# Results table: change in volume per atom, maximum gap near the Fermi level and distance to the site's neighbours of point defects in crystals that contain nickel

The table below lists the change in volume per atom, maximum gap near the Fermi level and distance to the site's neighbours of 9 point defects in crystals that contain nickel, calculated with r2SCAN in VASP.

| crystal | crystal structure | defect | change in volume (%) | max. gap near the Fermi level (eV) | mean distance to neighbours (Å) |
|---|---|---|---|---|---|
| NiCO3 | R-3c | Zn-doped, cell of 40 atoms | 0.709 | 2.9 | 2.096 |
| CsNiCl3 | P6_3/mmc | 25% Cu | 0.674 | 2.4 | 2.460 |
| RbNiCl3 | P6_3/mmc | Co-doped, cell of 30 atoms | 0.206 | 1.7 | 2.431 |
| Y2ZnNiO6 | R-3 | Cd-doped, cell of 40 atoms | 3.901 | 1.3 | 2.221 |
| NiMoO4 | P2/c | Cu-doped, cell of 24 atoms | 0.538 | 0.6 | 2.057 |
| HfNiSn | half-Heusler | In-doped, cell of 24 atoms | 0.333 | 0.5 | 2.653 |
| Zr3Ni3Sb4 | I-43d | 6.25% Sn | 0.115 | 0.4 | 2.548 |
| Sc2Ni2BiSb | R3m | 25% Se | -1.159 | 0.3 | 2.628 |
| YNbNi2Sn2 | R3m | Ba-doped, cell of 24 atoms | 4.136 | 0.3 | 3.141 |

Zn-doped NiCO3 and Cu-doped NiMoO4 have nearly the same distance to the site's neighbours (2.096 Å and 2.057 Å) but clearly different maximum gaps near the Fermi level (2.9 eV and 0.6 eV). Distance to the site's neighbours and maximum gap near the Fermi level tend to move in opposite directions here, with some exceptions. Compare CsNiCl3 with 25% Cu with Cu-doped NiMoO4. The distance to the site's neighbours of CsNiCl3 with 25% Cu is larger (2.460 Å against 2.057 Å), yet its maximum gap near the Fermi level (2.4 eV) is larger than that of Cu-doped NiMoO4 (0.6 eV).